For 8 crystals that contain zirconium we computed the effective electron mass, band gap and effective hole mass at the PBEsol level in VASP 6.6.1. The results are given in the following table.

```
crystal      structure  electron mass (mₑ)  band gap (eV)  hole mass (mₑ)
ZrCdAu6SeS5         P1               0.313            0.5            1.55
ZrSi2GeO8        I-4m2               0.382            1.6            1.99
Zr4TiSn3O16       Pmm2               0.592            1.9            2.07
ZrHfSnPbO6       F-43m               0.252            2.0            0.42
ZrGeO4         P-42_1m               0.745            2.5            1.94
Zr2HfSiO8           Pm               0.698            2.7            2.02
SrZrO3        P6_3/mmc               0.636            3.3            1.60
Zr2HfO6          P-3m1               0.829            3.4            0.70
```

The effective electron mass is largest for Zr2HfO6 (0.829 mₑ) and smallest for ZrHfSnPbO6 (0.252 mₑ). On the whole, the band gap goes up with the effective electron mass: where the effective electron mass is larger, the band gap is mostly larger too. The trend does not hold for ZrSi2GeO8 and ZrHfSnPbO6. The effective electron mass is 0.382 mₑ for ZrSi2GeO8 and 0.252 mₑ for ZrHfSnPbO6, while the band gap is 1.6 eV for ZrSi2GeO8, which is smaller than the 2.0 eV of ZrHfSnPbO6. ZrGeO4 is another exception: its effective electron mass is larger than that of SrZrO3 (0.745 mₑ against 0.636 mₑ), yet its band gap is smaller (2.5 eV against 3.3 eV).